## Table of distance to the site's neighbours, maximum gap near the Fermi level and change in volume per atom for point defects in crystals that contain aluminium

Listed below are 8 point defects in crystals that contain aluminium with their distance to the site's neighbours, maximum gap near the Fermi level and change in volume per atom, as obtained from PBEsol calculations in VASP 6.6.1.

```
crystal,crystal structure,defect,mean distance to neighbours (Å),max. gap near the Fermi level (eV),change in volume (%)
AlP,zinc blende,3.7% Br,2.71,1.5,0.562
GaAlN2,P3m1,"C-doped, cell of 32 atoms",1.95,2.2,0.792
AlGa2N3,I-4m2,"P-doped, cell of 30 atoms",2.22,2.1,4.109
AlN,zinc blende,"O-doped, cell of 54 atoms",1.96,3.1,-0.113
AlGa2P3,I-4m2,10% Mg,2.48,1.5,1.153
Al3AsP2,P3m1,"Ti-doped, cell of 24 atoms",2.42,0.8,0.678
InAlSb2,R3m,"Si-doped, cell of 28 atoms",2.50,0.5,-2.019
Al3Ga3PN5,P1,20% S,2.36,1.6,10.629
```

At the upper end of the range of maximum gap near the Fermi level lies O-doped AlN with 3.1 eV. At the lower end lies Si-doped InAlSb2 with 0.5 eV. A tendency is seen for the maximum gap near the Fermi level to be smaller where the distance to the site's neighbours is larger. Against this tendency, the maximum gap near the Fermi level of AlP with 3.7% Br (1.5 eV) is larger than that of Ti-doped Al3AsP2 (0.8 eV), even though the distance to the site's neighbours of AlP with 3.7% Br (2.71 Å) is larger than that of Ti-doped Al3AsP2 (2.42 Å). The 4 crystals that contain nitrogen have a mean maximum gap near the Fermi level of 2.2 eV, the remaining ones a mean of 1.1 eV.